I computed net spin moments per atom for 10 crystals of space group R3 with r2SCAN, using VASP 6.6.1. The results are in the table. All structures had been relaxed with PBE+U first. The mean atomic mass column comes straight from the formula.

```
crystal	mean atomic mass (u)	net moment per atom (μB)
YV2SbO6	41	0.00
Cr2FeSbO6	38	0.97
NbFeNi2O6	36	0.50
Co3AsO4F3	34	0.00
Ti2CoNiO6	31	0.00
Co3PO4F3	30	0.00
RbFeP3O9	27	0.29
RbMnP3O9	27	0.00
K2VSi3O9	24	0.07
Mg3Co3B4O12	22	0.14
```

3 crystals contain iron. Their net spin moment per atom averages 0.59 μB, against 0.03 μB for the remaining ones. I find no clear relation between the net spin moment per atom and the mean atomic mass in this table.